### Calculated degree of spin polarisation near the Fermi level and lattice parameter a of crystals of space group Fm-3m that contain selenium

The table lists the degree of spin polarisation near the Fermi level and lattice parameter a of 8 crystals of space group Fm-3m that contain selenium, which we calculate with PBEsol in VASP.

| crystal | degree of spin polarisation (%) | a (Å) |
|---|---|---|
| La2ScFeSe6 | 83 | 9.697 |
| La2TiFeSe6 | 36 | 9.629 |
| Sr2FeWSe6 | 12 | 9.856 |
| Sr2FeMoSe6 | 4 | 9.825 |
| Sr2NiMoSe6 | 18 | 9.755 |
| La2AlFeSe6 | 68 | 9.622 |
| Sr2FeSeO6 | 34 | 7.786 |
| Sr2CrFeSe6 | 15 | 9.710 |

Of all entries, La2ScFeSe6 shows the highest degree of spin polarisation near the Fermi level (83 %) and Sr2FeMoSe6 the lowest degree of spin polarisation near the Fermi level (4 %). Crystals with a larger lattice parameter a mostly have a lower degree of spin polarisation near the Fermi level.

La2ScFeSe6 and Sr2FeSeO6 go against this tendency: La2ScFeSe6 has the larger lattice parameter a (9.697 Å against 7.786 Å), yet its degree of spin polarisation near the Fermi level is higher, 83 % against 34 %. The lattice parameter a of La2ScFeSe6 is 9.697 Å and that of Sr2CrFeSe6 is 9.710 Å, almost the same, yet the degree of spin polarisation near the Fermi level differs clearly, 83 % against 15 %. We split the table into the 3 crystals that contain lanthanum and the others. The mean degree of spin polarisation near the Fermi level is 62 % for the first group and 17 % for the second. Calculations of this kind do not show whether all of these crystals can be made, and some exist only on paper.